Using SevenNet and SevenNet-l3i5, we obtained the volume per atom, density and formation energy of 11 crystals of space group F-43m that contain magnesium, listed in the table that follows. We include the mean atomic mass for reference. It is obtained from the formula, not computed.

```
crystal,volume per atom (Å³),mean atomic mass (u),density (g/cm³),formation energy (eV/atom)
CaNdMg4,27.762,47,2.81,-0.111
MgZnAgSn,20.312,79,6.46,-0.033
MgIn4CdO8,13.925,52,6.17,-1.664
MgTiGaIr,14.990,84,9.25,-0.483
LiMgPtSn,17.154,86,8.35,-0.669
MgZnGa4O8,10.799,35,5.45,-1.954
MgAl4SnO8,10.886,27,4.13,-2.559
MgZnAgGe,18.361,68,6.11,0.021
MgZrInRu,19.063,83,7.22,-0.166
Lu4MgHgS8,24.238,84,5.78,-1.710
MgZnAgSi,16.907,56,5.54,0.086
```

- Broadly, where the density is higher, the mean atomic mass is higher too.
- Compare MgZnAgSn and Lu4MgHgS8. MgZnAgSn has the higher density, 6.46 g/cm³ against 5.78 g/cm³, yet the mean atomic mass of MgZnAgSn, at 79 u, is lower than the 84 u of Lu4MgHgS8.
- Lu4MgHgS8 has heavier atoms than MgZnAgSn, yet it is less dense. The reason is the volume per atom, which is 24.238 Å³ for Lu4MgHgS8 and 20.312 Å³ for MgZnAgSn.
- In the series MgZnAgSi 5.54 g/cm³, MgZnAgGe 6.11 g/cm³, MgZnAgSn 6.46 g/cm³, where only one element changes down its group, the density increases step by step.